Crystals that contain niobium: c-axis product of resistivity and mean free path, density and formation energy

Listed here are 8 crystals that contain niobium with their c-axis product of resistivity and mean free path, density and formation energy, each obtained from a PBEsol calculation in the unnamed plane-wave code.

| crystal | structure | c-axis product of resistivity and mean free path (×10⁻¹⁶ Ω m²) | density (g/cm³) | formation energy (eV/atom) |
|---|---|---|---|---|
| NbMoSi | P3m1 | 8.136 | 7.4 | 0.05 |
| NbAlC2 | P3m1 | 34.311 | 4.9 | 0.04 |
| TiNb3 | P4/mmm | 5.328 | 7.9 | 0.03 |
| NbRe2 | CdI2 type | 5.656 | 16.7 | -0.02 |
| NbAlC | R3m | 25.408 | 5.9 | -0.28 |
| Ta2NbC3 | P-3m1 | 7.672 | 12.4 | -0.67 |
| ZrNbC2 | P4/mmm | 9.285 | 7.3 | -0.78 |
| NbAlN2 | P3m1 | 16.123 | 5.2 | -0.95 |

Among these crystals, NbAlC2 has the largest c-axis product of resistivity and mean free path (34.311 ×10⁻¹⁶ Ω m²) and TiNb3 the smallest (5.328 ×10⁻¹⁶ Ω m²). Crystals with a higher density mostly have a smaller c-axis product of resistivity and mean free path, though not in every case. For NbRe2 and TiNb3, things go the other way: NbRe2 leads in density with 16.7 g/cm³ against 7.9 g/cm³, but its c-axis product of resistivity and mean free path is larger, at 5.656 ×10⁻¹⁶ Ω m² compared with 5.328 ×10⁻¹⁶ Ω m². Taking the 3 crystals that contain aluminium separately, their mean c-axis product of resistivity and mean free path is 25.281 ×10⁻¹⁶ Ω m², and that of the others 7.215 ×10⁻¹⁶ Ω m².